For 13 gallium-doped crystals, the density of states near the Fermi level, substitution energy and change in volume per atom were calculated with PBEsol using the unnamed plane-wave code and are given below.

| crystal | crystal structure | defect | DOS within 0.4 eV of the Fermi level (states/eV per atom) | substitution energy (eV) | change in volume (%) |
|---|---|---|---|---|---|
| Al2Ni12BiSb | Fmm2 | Ga-doped, cell of 32 atoms | 0.81 | 0.5 | 0.0 |
| YMgAg | P-62m | Ga-doped, cell of 27 atoms | 0.82 | −0.7 | −0.3 |
| Si3Ge2SnC2 | P3m1 | Ga-doped, cell of 32 atoms | 0.13 | −0.9 | −2.1 |
| TiTaSi4 | F222 | Ga-doped, cell of 36 atoms | 0.26 | 0.4 | 0.5 |
| Lu2Zn17 | R-3m | Ga-doped, cell of 38 atoms | 0.22 | 0.2 | 0.4 |
| Cr3Ge2 | P-6m2 | Ga-doped, cell of 30 atoms | 0.73 | 0.2 | 0.0 |
| YB6 | Pm-3m | Ga-doped, cell of 28 atoms | 0.13 | 3.3 | 6.5 |
| Mn3Al10 | P6_3/mmc | Ga-doped, cell of 26 atoms | 0.52 | 0.2 | 0.0 |
| TiNbAl12W2 | I4/mmm | Ga-doped, cell of 32 atoms | 0.32 | 0.1 | −0.1 |
| Zr5Si3 | P6_3/mcm | Ga-doped, cell of 32 atoms | 0.52 | 0.8 | 0.4 |
| CoNiSi4 | P4/nmm | Ga-doped, cell of 48 atoms | 0.21 | 0.5 | 0.5 |
| V3Ge | Pm-3n | Ga-doped, cell of 32 atoms | 1.30 | 0.8 | 0.2 |
| W2B | I4/mcm | Ga-doped, cell of 24 atoms | 0.56 | 2.4 | 3.0 |

The highest substitution energy belongs to Ga-doped YB6 (3.3 eV), the lowest to Ga-doped Si3Ge2SnC2 (−0.9 eV). A higher substitution energy mostly goes with a larger change in volume per atom. Compared with Ga-doped Lu2Zn17, Ga-doped Al2Ni12BiSb has a higher substitution energy, 0.5 eV against 0.2 eV, and nevertheless a smaller change in volume per atom, 0.0 % against 0.4 %. All defects are neutral, and their energies refer to atoms exchanged with the pure elements.